We computed the maximum gap near the Fermi level, distance to the site's neighbours and change in volume per atom of 8 point defects in crystals that contain zinc with HSE06 in the unnamed plane-wave code. The values are listed below.

```
crystal      crystal structure                      defect  max. gap near the Fermi level (eV)  mean distance to neighbours (Å)  change in volume (%)
ZnCN2                    I-42d  Se-doped, cell of 32 atoms                                2.10                             1.92                   4.7
TiZnO3                     R-3                    12.5% Cd                                4.83                             2.26                   1.8
ZnGeP2                   I-42d  Ga-doped, cell of 40 atoms                                1.88                             2.38                   0.2
ZnGa2S4                  P-42m  Cd-doped, cell of 28 atoms                                3.04                             2.51                   2.2
ZnS                     P6_3mc                    6.25% Sn                                1.56                             2.69                   3.4
ZnTe                  wurtzite  Ag-doped, cell of 36 atoms                                2.01                             2.75                   0.4
Zn2Sn2Sb3As                 C2  In-doped, cell of 32 atoms                                0.35                             2.77                  -0.2
ZnCuAgSnTe4                I-4  In-doped, cell of 32 atoms                                0.46                             2.80                  -0.3
```

In most cases, a larger maximum gap near the Fermi level goes together with a smaller distance to the site's neighbours. The trend does not hold for TiZnO3 with 12.5% Cd and Se-doped ZnCN2. Although TiZnO3 with 12.5% Cd has the larger maximum gap near the Fermi level of the two (4.83 eV against 2.10 eV), its distance to the site's neighbours is larger than that of Se-doped ZnCN2 (2.26 Å against 1.92 Å). The largest distance to the site's neighbours in the table belongs to In-doped ZnCuAgSnTe4, with 2.80 Å, and the smallest distance to the site's neighbours to Se-doped ZnCN2, with 1.92 Å.